The table contains 8 crystals of space group Im-3m. For each crystal it shows the elastic constant C11, density and lattice parameter a, calculated with PBEsol in Quantum ESPRESSO.

```
crystal   C11 (GPa)  density (g/cm³)   a (Å)
Al3Ni4Pt     194.32            8.799  5.7769
Al3Ni4Sn     210.56            7.133  5.8702
NbAu7        173.73           17.884  6.4895
TaW7         540.18           19.214  6.3306
Cs3RbCl4      38.75            3.981  8.0532
Ta7W         307.34           17.383  6.5196
Nb7Au        289.20           10.183  6.5135
Cs3RbI4       25.94            4.607  8.9421
```

Among these crystals, the elastic constant C11 ranges from 25.94 GPa for Cs3RbI4 to 540.18 GPa for TaW7. As a rule of thumb for this table, the higher the density, the higher the elastic constant C11. Not every pair of crystals follows it. NbAu7 and Al3Ni4Sn do not follow this tendency. NbAu7 has the higher density (17.884 g/cm³ against 7.133 g/cm³), but its elastic constant C11 is lower (173.73 GPa against 210.56 GPa).